## The formation energy and lattice parameter a of crystals of space group P4/mmm

The table lists the calculated formation energy and lattice parameter a of 9 crystals of space group P4/mmm, obtained at the PBE+D3(BJ) level with the unnamed code.

| crystal | formation energy (eV/atom) | a (Å) |
|---|---|---|
| CuI2 | -0.072 | 5.188 |
| CuBr2 | -0.185 | 4.794 |
| CuCl2 | -0.316 | 4.494 |
| InAgO2 | -0.518 | 4.150 |
| GaAgO2 | -0.689 | 3.796 |
| AlCuO2 | -1.290 | 3.609 |
| AlAgO2 | -1.353 | 3.629 |
| ScAgO2 | -1.643 | 4.029 |
| CuScO2 | -1.842 | 3.839 |

The lattice parameter a and the formation energy tended to go up together in this table. One exception was CuScO2 compared with AlCuO2. Its lattice parameter a was larger, at 3.839 Å versus 3.609 Å, but its formation energy, at -1.842 eV/atom, was lower than the -1.290 eV/atom of AlCuO2.